Table of minimum direct gaps for crystals that contain fluorine

The table lists the minimum direct gaps of 9 crystals that contain fluorine, calculated with WC in Elk. All structures used here had previously been relaxed with PBEsol. The mean atomic mass is not a result of the calculations but follows from the formula.

| crystal | structure | minimum direct gap (eV) | mean atomic mass (u) |
|---|---|---|---|
| CdF2 | fluorite | 3.43 | 50.14 |
| CsCdF3 | cubic perovskite | 4.39 | 60.46 |
| NaF | rock salt | 6.22 | 20.99 |
| BaLiF3 | cubic perovskite | 6.64 | 40.25 |
| LiF | rock salt | 9.12 | 12.97 |
| ScF3 | ReO3 type | 6.75 | 25.49 |
| RbF | rock salt | 5.85 | 52.23 |
| CsHgF3 | cubic perovskite | 2.63 | 78.10 |
| K2HF | P4/mmm | 3.97 | 24.55 |

A higher mean atomic mass mostly goes with a smaller minimum direct gap. A counterexample is CsCdF3, whose mean atomic mass of 60.46 u is higher than the 50.14 u of CdF2, while its minimum direct gap, 4.39 eV, is larger than the 3.43 eV found for CdF2.

The comparison of BaLiF3 with K2HF runs counter to the tendency as well: a higher mean atomic mass, 40.25 u as opposed to 24.55 u, goes with a minimum direct gap that is larger, 6.64 eV as opposed to 3.97 eV. In the table, the largest minimum direct gap belongs to LiF (9.12 eV) and the smallest minimum direct gap to CsHgF3 (2.63 eV).